**Crystals that contain titanium, volume per atom, minimum optical phonon frequency and maximum zone-centre phonon frequency without LO shift**

For 12 crystals that contain titanium I calculated the volume per atom, minimum optical phonon frequency and maximum zone-centre phonon frequency without LO shift with SevenNet-0, running the calculations in SevenNet. The table lists the results.

<table>
<tr><th>crystal</th><th>volume per atom (Å³)</th><th>min. optical phonon at Γ (cm⁻¹)</th><th>max. phonon at Γ, no LO shift (cm⁻¹)</th></tr>
<tr><td>TiMoB3 (Cmcm)</td><td>9.5</td><td>70.3</td><td>784.12</td></tr>
<tr><td>LiTi2GaO6 (P4/mmm)</td><td>11.4</td><td>-284.3</td><td>782.67</td></tr>
<tr><td>NaCa2LaTi4O12 (P-42m)</td><td>11.7</td><td>-122.9</td><td>785.27</td></tr>
<tr><td>KYTi2O6 (Amm2)</td><td>12.1</td><td>-70.7</td><td>721.64</td></tr>
<tr><td>La2TiZnO6 (Fm-3m)</td><td>12.5</td><td>-244.6</td><td>777.69</td></tr>
<tr><td>Ti4TeO3 (P-6m2)</td><td>12.5</td><td>55.4</td><td>353.93</td></tr>
<tr><td>TiMoC (R3m)</td><td>12.7</td><td>204.6</td><td>562.24</td></tr>
<tr><td>TiIr3 (Cu3Au type)</td><td>14.6</td><td>73.1</td><td>167.60</td></tr>
<tr><td>TiCu2Au (F-43m)</td><td>14.6</td><td>65.0</td><td>167.74</td></tr>
<tr><td>TiTaMo2 (Imm2)</td><td>16.5</td><td>100.0</td><td>207.81</td></tr>
<tr><td>YTiCoNi (Pmc2_1)</td><td>16.8</td><td>52.3</td><td>235.83</td></tr>
<tr><td>La2Ti3AuSi4 (P-4m2)</td><td>19.8</td><td>60.3</td><td>353.99</td></tr>
</table>

The volume per atom and the maximum zone-centre phonon frequency without LO shift tend to run against each other: where the volume per atom is larger, the maximum zone-centre phonon frequency without LO shift is mostly lower. This does not hold for La2Ti3AuSi4 and TiIr3: La2Ti3AuSi4 has the larger volume per atom of the two, 19.8 Å³ against 14.6 Å³, and still the higher maximum zone-centre phonon frequency without LO shift, 353.99 cm⁻¹ against 167.60 cm⁻¹. I write imaginary frequencies with a minus sign. A structure with such a frequency is not stable in the form shown here. Some of the crystals in this data set exist only on paper, and calculations like these do not show which of them can be made.